Density of states near the Fermi level and distance to the site's neighbours in a set of point defects in crystals that contain germanium

The 9 point defects in crystals that contain germanium in the table below are compared by their density of states near the Fermi level and distance to the site's neighbours, which were computed with the unnamed code at the PBE level.

```
crystal	crystal structure	defect	DOS within 0.4 eV of the Fermi level (states/eV per atom)	mean distance to neighbours (Å)
SiGe2Pb	Pmn2_1	12.5% Bi	0.19	2.805
WMoSi3Ge	Amm2	Al-doped, cell of 36 atoms	0.18	2.656
Si3Ge2C	Cm	B-doped, cell of 36 atoms	0.09	1.673
Co2Ni2Si7Ge	Fmm2	As-doped, cell of 24 atoms	0.23	2.377
Si2GeC	Pmm2	P-doped, cell of 32 atoms	0.14	1.962
SiGe5Sn4	Imm2	12.5% Sb	0.19	2.700
Ni3PdSi2Ge2	Pm	25% Bi	0.37	2.804
Ge3C	C2/m	3.33% Sb	0.13	2.237
SiGe5Sn2	R3m	25% Bi	0.23	2.829
```

In most cases, the crystals with a higher density of states near the Fermi level are also the ones whose distance to the site's neighbours is larger, so the two properties tend to rise together. An example that breaks the trend is As-doped Co2Ni2Si7Ge, whose density of states near the Fermi level of 0.23 states/eV per atom is higher than the 0.19 states/eV per atom of SiGe2Pb with 12.5% Bi, but whose distance to the site's neighbours of 2.377 Å is smaller than the 2.805 Å of SiGe2Pb with 12.5% Bi. Of all the crystals in the table, SiGe5Sn2 with 25% Bi has the largest distance to the site's neighbours at 2.829 Å, while B-doped Si3Ge2C has the smallest distance to the site's neighbours at 1.673 Å. A mean distance to the site's neighbours of 1.957 Å is found for the 3 crystals that contain carbon, against 2.695 Å for all the others.